## Table of lattice parameter b, formation energy and lattice parameter a for crystals of space group P2/m that contain nitrogen

Calculations with PET-OMAD-S in UPET gave the lattice parameter b, formation energy and lattice parameter a shown here. The table contains 13 crystals of space group P2/m that contain nitrogen.

```
crystal,b (Å),formation energy (eV/atom),a (Å)
YSc2N3,3.26,-1.965,5.65
ZrTiN2,3.10,-1.918,5.37
Sc3AlN4,3.09,-1.836,5.38
Y6ScAlN8,3.34,-1.737,5.81
YScAlN3,3.17,-1.585,5.54
Sc4Al2GaInN8,3.08,-1.272,5.38
Sc2AlInN4,3.15,-1.247,5.34
Sc4AlGa2InN8,3.09,-1.144,5.44
Sc4Ga3InN8,3.10,-1.018,5.46
ScInN2,3.23,-0.935,5.58
La4H3N3,4.07,-0.922,5.81
YAlIn2N4,3.28,-0.589,5.56
Al2GaInN4,3.01,-0.588,5.22
```

The largest value of the formation energy is -0.588 eV/atom, for Al2GaInN4. The smallest is -1.965 eV/atom, for YSc2N3. No clear link between the lattice parameter a and the formation energy appears in these data.